The following table gives the effective hole mass and formation energy of 19 crystals of space group Cm. Every value in it was calculated with PBE+D3 in CP2K 2026.2.

```
crystal         hole mass (mₑ)  formation energy (eV/atom)
Al6Sb5As                  0.19                      −0.215
Al5In3Sb4As2P2            0.17                      −0.252
Bi3SbTe3SeS2              0.24                      −0.264
Al3InSb2AsP               0.16                      −0.271
Al7InSb4As2P2             0.25                      −0.307
Al4In8SbAsP10             0.18                      −0.339
Bi4TeSeS4                 0.29                      −0.347
AlIn2AsP2                 0.15                      −0.352
Cd2SbPS6                  0.76                      −0.372
AlGa6InAs6P2              0.09                      −0.375
Al4SbAs2P                 0.24                      −0.398
Sn4SeS7                   0.77                      −0.421
Al2GaAs2P                 0.22                      −0.504
Al3AsP2                   0.31                      −0.604
MgZn2Cd3O6                0.28                      −1.417
MgZn3Cd2O6                0.39                      −1.493
Cd4B3SbO10                2.66                      −1.689
LuGa3O6                   0.94                      −2.265
LuAlGaInO6                2.26                      −2.411
```

Of the crystals in the table, Al6Sb5As has the highest formation energy (−0.215 eV/atom) and LuAlGaInO6 the lowest (−2.411 eV/atom). As a rough rule, the larger the effective hole mass, the lower the formation energy, with some exceptions. Compare Bi3SbTe3SeS2 and AlGa6InAs6P2. The effective hole mass is 0.24 mₑ for Bi3SbTe3SeS2 and 0.09 mₑ for AlGa6InAs6P2, the formation energy −0.264 eV/atom and −0.375 eV/atom. Here the crystal with the larger effective hole mass has the higher formation energy, contrary to the trend. The 5 crystals that contain oxygen have a mean formation energy of −1.855 eV/atom, the others one of −0.359 eV/atom.